# Calculated substitution energy and density of states near the Fermi level for point defects in crystals that contain silicon

For this comparison I took 13 point defects in crystals that contain silicon and calculated their substitution energy and density of states near the Fermi level with PBE, using GPAW 26.7.0.

```
crystal     crystal structure                                                               defect  substitution energy (eV)  DOS within 0.4 eV of the Fermi level (states/eV per atom)
Co2PdPtSi2              P-4m2                                           Zn-doped, cell of 24 atoms                       0.6                                                      0.429
TaW3Si8                I4/mmm                                           Bi-doped, cell of 24 atoms                       3.7                                                      0.235
SiGe6C                   P3m1                                            P-doped, cell of 32 atoms                       0.0                                                      0.147
TiSi2                    Fddd                                           Nb-doped, cell of 36 atoms                      −0.1                                                      0.345
CoNiSi4                P4/mmm                                           Cu-doped, cell of 24 atoms                       1.6                                                      0.193
Hf2TiMoSi4                 Pm                                           Al-doped, cell of 32 atoms                       0.5                                                      0.536
ZrTiSi4                  F222                                           Hf-doped, cell of 36 atoms                       0.2                                                      0.359
TaSiC2                 P6_3mc                                           Cr-doped, cell of 32 atoms                       0.6                                                      0.355
Ti7PtSi8                   Pm                                           As-doped, cell of 32 atoms                       0.5                                                      0.580
CoSi2                  I4/mmm  Sn-doped, −1.2% biaxial strain in the (001) plane, cell of 24 atoms                       1.8                                                      0.366
Zr3Cu4Si2               P-62m                                           As-doped, cell of 27 atoms                      −0.2                                                      0.420
HfTi3Si4                   Pm                                            W-doped, cell of 32 atoms                       1.6                                                      0.425
Si2GeC                   Pmm2                                           In-doped, cell of 32 atoms                       1.2                                                      0.158
```

Knowing the density of states near the Fermi level of a crystal in this table does not help much in guessing its substitution energy. If I sort the table by substitution energy, Bi-doped TaW3Si8 comes out on top at 3.7 eV and As-doped Zr3Cu4Si2 at the bottom at −0.2 eV. With a density of states near the Fermi level of 0.359 states/eV per atom for Hf-doped ZrTiSi4 and 0.366 states/eV per atom for Sn-doped CoSi2, the two are nearly alike in that respect. Their substitution energies, 0.2 eV and 1.8 eV, are not. The defects are neutral, and their energies are for atoms exchanged with the pure elements.